**Elastic constant C44, formation energy and band gap calculated for crystals that contain oxygen**

Using the unnamed code, the elastic constant C44, formation energy and band gap were calculated at the PBEsol level for 11 crystals that contain oxygen, and the values are summarised in the following table.

| crystal | structure | C44 (GPa) | formation energy (eV/atom) | band gap (eV) |
|---|---|---|---|---|
| K3Ta2NbO9 | P4/mmm | 97.71 | -2.690 | 1.59 |
| K2NbRuO6 | Fm-3m | 92.74 | -1.939 | 0.00 |
| LuAl2GaO6 | R3 | 90.63 | -2.851 | 4.15 |
| Ti2GePbO6 | P4/mmm | 79.13 | -2.216 | 1.79 |
| SrCaHf2O6 | Fm-3m | 74.93 | -3.314 | 3.68 |
| SnSiO4 | I4_1md | 73.05 | -2.134 | 2.40 |
| Ba2SnPbO6 | P4/mmm | 71.62 | -2.017 | 0.00 |
| ScIn3O6 | R3 | 65.45 | -2.105 | 2.14 |
| Mg3SnO | Pm-3m | 52.96 | -1.092 | 0.00 |
| PtSnO2 | R-3m | 17.58 | -0.668 | 0.00 |
| Ba2CuO2F | R-3m | 13.29 | -2.400 | 2.24 |

The formation energy broadly decreases as the band gap increases across the table. The comparison of SnSiO4 with K3Ta2NbO9 runs counter to this trend. Although SnSiO4 has the larger band gap of the two (2.40 eV against 1.59 eV), its formation energy is higher (-2.134 eV/atom against -2.690 eV/atom). At -0.668 eV/atom, the formation energy of PtSnO2 is the highest in the set. The lowest value, -3.314 eV/atom, belongs to SrCaHf2O6.